**Calculated band gaps of crystals of space group C2/m**

The table lists the band gaps of 8 crystals of space group C2/m, calculated with PBE+D3(BJ) in CP2K 2026.2. The mean atomic mass is not a result of the calculations but follows from the formula.

```
crystal     band gap (eV)  mean atomic mass (u)
BiI                  0.60                 167.9
Bi4AsTe4Cl           0.00                 145.7
BiSbTe3              0.00                 142.7
GeSn2Se6             0.00                  87.1
AlInO3               2.34                  38.0
Mg5Sn2O7             1.06                  33.6
ZnSiO3               2.79                  28.3
Li2ZnGeO4            2.38                  27.0
```

A mean band gap of 2.14 eV is obtained for the 4 crystals that contain oxygen, compared with 0.15 eV for the rest. On the whole, the band gap is smaller where the mean atomic mass is higher, although the tendency is not strict. An exception is seen for BiI and BiSbTe3: BiI has the higher mean atomic mass of the two (167.9 u against 142.7 u), yet its band gap is larger (0.60 eV against 0.00 eV).